Tabulated work function and mean nearest-neighbour distance of films that contain palladium

Listed below are 8 films that contain palladium together with their work function and mean nearest-neighbour distance. These values were obtained from r2SCAN+D3(BJ)-ATM calculations in the unnamed code.

| crystal | crystal structure | film | work function (eV) | mean nearest-neighbour distance (Å) |
|---|---|---|---|---|
| PdGe(001) | Pnma | 12.4 Å | 4.571 | 2.4883 |
| ZrPd7As2(100) | I4/mmm | 6.1 Å | 4.469 | 2.5438 |
| CuPd3Sn4(10-10) | P-3m1 | 7.1 Å | 4.230 | 2.6175 |
| Pd4Mo(10-11) | R-3m | 9.5 Å | 4.677 | 2.6658 |
| Pd3PtTe2Se2(10-10) | – | 7 Å, Se at the surface | 5.345 | 2.6715 |
| Pd3PtTe4(10-10) | – | 7 Å, Te at the surface | 4.803 | 2.7160 |
| PdPt2(110) | I4/mmm | 7.8 Å | 5.464 | 2.7238 |
| PdPt(101) | P4/mmm | 11.2 Å | 5.470 | 2.7368 |

In general, crystals with a larger mean nearest-neighbour distance also have a larger work function, although the relation is not strict. This does not hold for CuPd3Sn4(10-10) and PdGe(001). The mean nearest-neighbour distance is 2.6175 Å for CuPd3Sn4(10-10) and 2.4883 Å for PdGe(001), whereas the work function is 4.230 eV for CuPd3Sn4(10-10) and 4.571 eV for PdGe(001), so that the work function of CuPd3Sn4(10-10) is smaller. The 4 crystals that contain platinum have a mean work function of 5.271 eV, compared with 4.487 eV for the remaining crystals.